This table reports calculated ionisation energy and electron affinity for 7 films with (11-20) faces. The calculations used PBEsol in Quantum ESPRESSO.

\begin{tabular}{lrrrr}
\hline
crystal & crystal structure & film & ionisation energy (eV) & electron affinity (eV) \\
\hline
Cs4CuRhC4(11-20) & P-3m1 & 8.4 Å & 2.0 & 1.396 \\
BiSb(11-20) & R3m & 11.1 Å & 4.4 & 4.318 \\
AlN(11-20) & P6\_3/mmc & 9.9 Å & 4.8 & 2.665 \\
Al2SbP(11-20) & R3m & 10.3 Å & 5.0 & 4.630 \\
MgBeO2(11-20) & P3m1 & 13.5 Å & 5.2 & 1.713 \\
Al2GaAsP2(11-20) & P3m1 & 5.9 Å & 5.5 & 5.156 \\
Al4GaP5(11-20) & R3m & 5.8 Å & 5.6 & 5.233 \\
\hline
\end{tabular}

In most cases, the ionisation energy is higher where the electron affinity is larger. The tendency does not hold for BiSb(11-20) relative to MgBeO2(11-20): with 4.318 eV against 1.713 eV, BiSb(11-20) has the larger electron affinity, but its ionisation energy of 4.4 eV is lower than that of MgBeO2(11-20), 5.2 eV.